Effective electron mass, density and band gap computed for crystals that contain tin

We used VASP 6.6.1 with PBEsol to calculate the effective electron mass, density and band gap of 9 crystals that contain tin, and the table summarizes what came out.

\begin{tabular}{lrrr}
\hline
crystal & electron mass (mₑ) & density (g/cm³) & band gap (eV) \\
\hline
SrSnO2 (P2\_1/m) & 1.0 & 4.87 & 1.71 \\
HfCd2SnO6 (Cm) & 0.3 & 7.58 & 1.44 \\
Sn2CN4 (Aea2) & 0.6 & 3.81 & 1.73 \\
BaCaSn2O6 (I-42m) & 0.3 & 6.34 & 1.62 \\
Sr3SnTe4 (Pm-3m) & 0.1 & 5.27 & 0.68 \\
Si2SnCO8 (Imm2) & 0.3 & 4.40 & 2.37 \\
Zr3SnO8 (R-3) & 0.8 & 6.27 & 3.32 \\
Sr2CaSn3O9 (P4/mmm) & 0.2 & 5.96 & 1.42 \\
Hf2Ge3SnO9 (P3m1) & 0.6 & 6.73 & 2.64 \\
\hline
\end{tabular}

Of all the crystals listed, Zr3SnO8 has the largest band gap (3.32 eV) and Sr3SnTe4 the smallest (0.68 eV). On the whole, crystals with a larger effective electron mass also tend to have a larger band gap, although the trend is not without exceptions. A counterexample is SrSnO2, whose effective electron mass (1.0 mₑ) is larger than that of Hf2Ge3SnO9 (0.6 mₑ) but whose band gap (1.71 eV) is smaller than the value for Hf2Ge3SnO9 (2.64 eV). Averaged over the 3 crystals that contain strontium, the band gap is 1.27 eV, whereas the remaining crystals average 2.19 eV.